Computed density of states near the Fermi level, maximum shift of a host atom, outward shift of the neighbours and defect formation energy of point defects in crystals that contain silicon

We calculated density of states near the Fermi level, maximum shift of a host atom, outward shift of the neighbours and defect formation energy for 7 point defects in crystals that contain silicon. The runs used LDA in GPAW 26.7.0. Results are in the table.

```
crystal    crystal structure                                                                        defect  DOS within 0.4 eV of the Fermi level (states/eV per atom)  max. shift of a host atom (Å)  mean outward shift of neighbours (Å)  defect formation energy (eV)
Si2Ge5C                 P3m1  Ge-on-C antisite, −0.5% biaxial strain in the (0001) plane, cell of 32 atoms                                                       0.10                           0.34                                   0.3                         -2.28
ZnSiAsP                  R3m                                           As-on-Zn antisite, cell of 28 atoms                                                       0.18                           0.25                                   0.1                          2.00
Si3Ge2C                I-4m2                             Ge-on-Si antisite (next to 2 C), cell of 30 atoms                                                       0.13                           0.10                                   0.1                          0.31
W2MoSi5Ge               Fmm2               Si vacancy (next to 3 Ge, 3 Mo, 2 Si and 2 W), cell of 26 atoms                                                       0.35                           0.20                                   0.0                          2.55
WMoSi3Ge                P4mm               Si vacancy (next to 1 Ge, 1 Mo, 4 Si and 4 W), cell of 23 atoms                                                       0.34                           0.18                                   0.0                          2.95
HfTi3Si8                C222                                    Ti vacancy (site 1 of 2), cell of 23 atoms                                                       0.44                           0.14                                   0.0                          4.12
SiGe10Sn                  Pm                                  Ge vacancy (site 10 of 10), cell of 23 atoms                                                       0.23                           1.97                                  -0.5                          1.91
```

The defect formation energy ranges from -2.28 eV for the Ge-on-C antisite in Si2Ge5C to 4.12 eV for the Ti vacancy in HfTi3Si8. The trend is positive. Crystals whose density of states near the Fermi level is higher usually show a higher defect formation energy. Compare the Si vacancy in W2MoSi5Ge and the Si vacancy in WMoSi3Ge. Density of states near the Fermi level: 0.35 states/eV per atom and 0.34 states/eV per atom. Defect formation energy: 2.55 eV and 2.95 eV. So the Si vacancy in W2MoSi5Ge has the higher density of states near the Fermi level but the lower defect formation energy. Each defect is neutral. Its energy counts atoms as exchanged with the pure elements.